# Record of change in volume per atom and maximum atomic spin moment for zinc-doped crystals

Calculated values of change in volume per atom and maximum atomic spin moment for 14 zinc-doped crystals are given below. All runs used r2SCAN in the unnamed code.

| crystal | crystal structure | defect | change in volume (%) | max. spin moment of an atom (μB) |
|---|---|---|---|---|
| YGaO3 | Pnma | Zn-doped, cell of 40 atoms | 0.5 | 0.18 |
| SrLiTiH6 | F-43m | Zn-doped, cell of 36 atoms | −1.3 | 0.67 |
| Al2O3 | R3m | Zn-doped, cell of 35 atoms | 1.1 | 0.12 |
| AlAgO2 | Pna2_1 | Zn-doped, cell of 32 atoms | 0.7 | 0.11 |
| BaAl2O4 | P6_322 | Zn-doped, cell of 42 atoms | 0.9 | 0.16 |
| FeIr4 | I4/m | Zn-doped, cell of 30 atoms | 0.2 | 3.23 |
| InAgO2 | R-3m | Zn-doped, cell of 28 atoms | −2.5 | 0.07 |
| GeO2 | P3_121 | Zn-doped, cell of 27 atoms | 1.1 | 0.47 |
| AlIn2BN4 | I-4 | Zn-doped, cell of 40 atoms | −1.2 | 0.11 |
| ScAl2GaN4 | Pm | Zn-doped, cell of 32 atoms | 0.3 | 0.18 |
| GaFe3 | Cu3Au type | Zn-doped, cell of 32 atoms | 0.0 | 2.62 |
| ScGaCu2O4 | P-3m1 | Zn-doped, cell of 32 atoms | 0.9 | 0.12 |
| MgAl2O4 | Cmcm | Zn-doped, cell of 70 atoms | 0.7 | 0.29 |
| SrTiO3 | I4/mcm | Zn-doped, cell of 40 atoms | 0.5 | 0.19 |

No clear tendency linked the maximum atomic spin moment to the change in volume per atom among these crystals.